The table lists the formation energy, band gap and volume per atom of 11 crystals that contain oxygen. All values were calculated with LAK in VASP.

| crystal | structure | formation energy (eV/atom) | band gap (eV) | volume per atom (Å³) |
|---|---|---|---|---|
| SrSnB2O6 | R-3 | -2.7087 | 4.7 | 12.07 |
| Sc2Ge2O7 | C2/m | -2.8643 | 5.1 | 12.77 |
| WMoO6 | R-3m | -2.2113 | 0.6 | 13.90 |
| Sr2MgSi2O7 | P-42_1m | -3.3041 | 5.2 | 13.95 |
| Ca2ZrO4 | I4/mmm | -3.3720 | 3.8 | 14.66 |
| NbVBi2O8 | I-4m2 | -2.2116 | 3.2 | 15.46 |
| SbO2 | I4_1/amd | -1.3233 | 0.0 | 15.55 |
| BaSrPb2O6 | Imm2 | -1.9898 | 0.5 | 15.86 |
| ZrPb2O4 | I4/mmm | -2.3067 | 2.4 | 16.28 |
| KLiSO | P3m1 | -1.1935 | 0.8 | 20.45 |
| La3MgO | Pm-3m | -1.3563 | 0.0 | 28.36 |

The volume per atom generally decreases with increasing band gap. This holds for most, though not necessarily all, of the crystals. An example against the trend is NbVBi2O8. Its band gap of 3.2 eV exceeds the 0.6 eV of WMoO6. Its volume per atom of 15.46 Å³ is nonetheless larger than that of WMoO6, which is 13.90 Å³. Of all crystals listed, La3MgO has the largest volume per atom (28.36 Å³). SrSnB2O6 has the smallest volume per atom (12.07 Å³).